The table below lists the maximum shift of a host atom, defect formation energy and outward shift of the neighbours of 15 oxygen vacancies, all calculated with SevenNet-0 in SevenNet.

```
crystal,crystal structure,defect,max. shift of a host atom (Å),defect formation energy (eV),mean outward shift of neighbours (Å)
HfSnO4,Cmmm,"O vacancy (next to 2 Hf and 1 Sn), cell of 23 atoms",0.7,5.05,-0.1
CsO2,I4/mmm,"O vacancy, cell of 23 atoms",0.6,0.18,-0.6
CsLiSO4,P6_3,"O vacancy (5-fold site), cell of 27 atoms",0.5,3.11,-0.1
Ag5Pb2O6,P-31m,"O vacancy, cell of 25 atoms",0.4,1.62,-0.1
BaPbS2O8,Pmc2_1,"O vacancy (site 6 of 6), cell of 23 atoms",0.4,2.74,-0.2
MgGeO3,Cm,"O vacancy (site 3 of 6), cell of 29 atoms",0.3,3.67,0.0
MgZnO2,R-3m,"O vacancy, cell of 51 atoms",0.3,5.74,-0.1
MgSiO3,C2/m,"O vacancy (next to 3 Si), cell of 29 atoms",0.3,6.90,0.1
HfCdO3,R3c,"O vacancy, cell of 69 atoms",0.3,4.47,0.2
SiGeN2O,Cm,"O vacancy (next to 2 Ge), cell of 29 atoms",0.3,3.67,-0.3
Ba3HfTi2O9,Cm,"O vacancy (site 1 of 6), cell of 29 atoms",0.3,5.01,0.2
SrTiO3,Amm2,"O vacancy (site 2 of 2), cell of 29 atoms",0.2,5.03,0.1
NbO,Pm-3m,"O vacancy, cell of 23 atoms",0.2,6.01,-0.2
LuScB2O6,R-3,"O vacancy, cell of 39 atoms",0.2,6.75,-0.2
BaZrO3,I4/mcm,"O vacancy (site 1 of 2), cell of 29 atoms",0.1,6.19,0.1
```

The highest defect formation energy in the table belongs to the O vacancy in MgSiO3 (6.90 eV). The lowest belongs to the O vacancy in CsO2 (0.18 eV). On the whole, defect formation energy and maximum shift of a host atom move in opposite directions here. Where the defect formation energy is higher, the maximum shift of a host atom is usually smaller. For the O vacancy in HfSnO4 and the O vacancy in MgGeO3, the defect formation energy is 5.05 eV and 3.67 eV, and the maximum shift of a host atom is 0.7 Å and 0.3 Å. Here the crystal with the higher defect formation energy has the larger maximum shift of a host atom, against the tendency. Compare the O vacancy in HfSnO4 and the O vacancy in SrTiO3. Their defect formation energy is almost equal, 5.05 eV and 5.03 eV, while the maximum shift of a host atom is 0.7 Å for the O vacancy in HfSnO4 and 0.2 Å for the O vacancy in SrTiO3. For clarity: the defects carry no charge, and the energies assume atoms are exchanged with the pure elements.